### Calculated electron affinity and band gap for films with (11-20) faces

For 13 films with (11-20) faces, the table gives the electron affinity and band gap as calculated with HSE06 in VASP. Before these calculations, the crystal structures had been relaxed with r2SCAN.

| crystal | crystal structure | film | electron affinity (eV) | band gap (eV) |
|---|---|---|---|---|
| Mg2SeS(11-20) | – | 8 Å, S at the surface | 2.904 | 4.072 |
| LaCuO2(11-20) | R-3m | 3.8 Å | 1.418 | 3.628 |
| ZnHgTeSe(11-20) | R3m | 4.3 Å | 3.378 | 2.585 |
| ScGaN2(11-20) | P3m1 | 5.0 Å | 2.465 | 2.550 |
| HgCdTe2(11-20) | R3m | 4.7 Å | 3.375 | 2.284 |
| GaIn4As5(11-20) | R3m | 4.2 Å | 3.323 | 2.222 |
| Al3Ga2Sb5(11-20) | R3m | 4.3 Å | 3.512 | 1.934 |
| In3P2N(11-20) | P3m1 | 5.9 Å | 4.238 | 1.349 |
| BaAgAs(11-20) | P6_3/mmc | 4.6 Å | 2.382 | 1.332 |
| B3AsP2(11-20) | P3m1 | 8.1 Å | 4.719 | 1.307 |
| InBiTe2(11-20) | R-3m | 4.5 Å | 3.672 | 1.008 |
| GaAlAs2(11-20) | R3m | 6.0 Å | 4.728 | 0.911 |
| GaIn2Sb2As(11-20) | P3m1 | 6.6 Å | 4.287 | 0.807 |

Mg2SeS(11-20) tops the table in band gap with 4.072 eV, while GaIn2Sb2As(11-20) is at the bottom with 0.807 eV. In most cases, a crystal with a larger electron affinity has a smaller band gap. Not all crystals follow this. ZnHgTeSe(11-20) has a larger electron affinity than BaAgAs(11-20) (3.378 eV against 2.382 eV) but a larger band gap (2.585 eV against 1.332 eV). Mean band gap: 1.316 eV for the 5 crystals that contain arsenic, 2.426 eV for the others.